Calculations with LDA, carried out in SIESTA, give the mean nearest-neighbour distance and formation energy of the 7 crystals of three elements listed below. As for the mean atomic mass, it follows from the formula rather than from the calculations.

| crystal | structure | mean nearest-neighbour distance (Å) | mean atomic mass (u) | formation energy (eV/atom) |
|---|---|---|---|---|
| VWO5 | I4mm | 1.800 | 45 | -2.4147 |
| WSnO4 | Pnna | 1.906 | 61 | -2.3363 |
| RbLiO | P6_3/mmc | 2.291 | 36 | -1.6419 |
| In2Cd3O6 | R3m | 2.141 | 60 | -1.6037 |
| Al5InN6 | P3m1 | 1.894 | 28 | -1.5885 |
| Ta3SnS8 | Imm2 | 2.460 | 77 | -1.0744 |
| ZnCdTe2 | P-4m2 | 2.679 | 108 | -0.2501 |

A tendency can be seen for the mean nearest-neighbour distance to be larger in crystals whose formation energy is higher. Compared with RbLiO, Al5InN6 has the higher formation energy (-1.5885 eV/atom against -1.6419 eV/atom). Even so, its mean nearest-neighbour distance is smaller: 1.894 Å against 2.291 Å.